The minimum direct gap and effective hole mass of 12 crystals that contain zinc were calculated with CP2K 2026.2 at the PBE level and are collected in the table. The crystal structures had been relaxed beforehand with r2SCAN.

\begin{tabular}{lrrr}
\hline
crystal & structure & minimum direct gap (eV) & hole mass (mₑ) \\
\hline
V2Zn3O8 & Cmce & 2.8 & 1.5 \\
Ca5ZnO6 & P-6m2 & 2.6 & 3.7 \\
MgZnO2 & R-3m & 2.2 & 1.2 \\
ZnS & P6\_3mc & 2.1 & 0.4 \\
ZnCd2WN4 & Pc & 1.6 & 1.3 \\
Zn3Se2S & Cmc2\_1 & 1.6 & 0.3 \\
ZnSe & wurtzite & 1.3 & 0.3 \\
Mg3Zn2Cd3Se8 & Pm & 1.2 & 0.3 \\
Mg3Zn2Cd3Te8 & Pm & 1.1 & 0.3 \\
Zn2Cd4Se3S3 & P3m1 & 0.7 & 0.3 \\
ZnGeO2 & R-3m & 0.7 & 0.6 \\
ZnHgS2 & P6\_3mc & 0.4 & 0.2 \\
\hline
\end{tabular}

At the top end, V2Zn3O8 reaches a minimum direct gap of 2.8 eV, and at the bottom end ZnHgS2 has 0.4 eV. Crystals with a larger effective hole mass tend to have a larger minimum direct gap as well.

Not every pair fits. ZnGeO2 has an effective hole mass of 0.6 mₑ and Zn3Se2S one of 0.3 mₑ, yet the minimum direct gap of ZnGeO2 (0.7 eV) is smaller than that of Zn3Se2S (1.6 eV). Averaged over the 4 crystals that contain oxygen, the minimum direct gap is 2.1 eV. For the others it is 1.2 eV.